We report here the elastic constant C33 and lattice parameter a of 13 crystals of space group P-6m2. Each value comes from an r2SCAN+rVV10 calculation run in VASP.

| crystal | C33 (GPa) | a (Å) |
|---|---|---|
| Ag3Pd | 210 | 2.837 |
| W3MoO8 | 66 | 2.819 |
| WMoO4 | 66 | 2.816 |
| WMoTe2S2 | 50 | 3.349 |
| W3MoSe8 | 48 | 3.307 |
| BN | 42 | 2.502 |
| B2PN | 34 | 2.910 |
| SiSnC2 | 28 | 3.368 |
| SiPbC2 | 27 | 3.454 |
| GeSiC2 | 26 | 3.162 |
| BP | 25 | 3.199 |
| BAs | 23 | 3.367 |
| GaP | 13 | 3.889 |

Among these crystals, Ag3Pd has the highest elastic constant C33 (210 GPa), while GaP has the lowest (13 GPa). There is a general tendency for the lattice parameter a to be smaller in crystals whose elastic constant C33 is higher. Not every pair follows the rule. For Ag3Pd the elastic constant C33 is 210 GPa and for BN it is 42 GPa, yet the lattice parameter a of Ag3Pd (2.837 Å) is larger than that of BN (2.502 Å).